# Substitution energy and distance to the site's neighbours of selected point defects in crystals that contain sulfur

Using the unnamed code at the r2SCAN level, the substitution energy and distance to the site's neighbours were obtained for 11 point defects in crystals that contain sulfur. They are listed below.

| crystal | crystal structure | defect | substitution energy (eV) | mean distance to neighbours (Å) |
|---|---|---|---|---|
| Na2SO4 | Fddd | Cl-doped, cell of 28 atoms | 3.0 | 2.526 |
| In2S3 | R-3c | Bi-doped, cell of 30 atoms | 2.9 | 2.943 |
| CoNi2S4 | spinel | Bi-doped, cell of 28 atoms | 2.6 | 2.567 |
| Cu2ZnSnS4 | I-42m | Mo-doped, cell of 40 atoms | 2.3 | 2.303 |
| Pb7Te2S5 | C2/m | Sb-doped, cell of 28 atoms | 1.6 | 2.967 |
| In2CS | P3m1 | Si-doped, +1% biaxial strain in the (0001) plane, cell of 36 atoms | 1.1 | 1.791 |
| Zn5CdTe5S | P3m1 | Al-doped, cell of 48 atoms | 0.9 | 2.666 |
| NbS | NiAs type | N-doped, cell of 36 atoms | 0.9 | 2.293 |
| Tl3SbS3 | R3m | Te-doped, cell of 28 atoms | 0.6 | 2.811 |
| Ag2HgSnSe2S2 | C2 | Te-doped, cell of 32 atoms | 0.3 | 2.789 |
| BaNbS3 | P6_3/mmc | Zr-doped, cell of 30 atoms | -1.9 | 2.564 |

In this table the distance to the site's neighbours and the substitution energy show no clear relation. With almost equal distances to the site's neighbours, 2.526 Å for Cl-doped Na2SO4 and 2.564 Å for Zr-doped BaNbS3, the two still differ clearly in substitution energy (3.0 eV, -1.9 eV). Energies are given for neutral defects, taking the pure elements as the source and sink of atoms.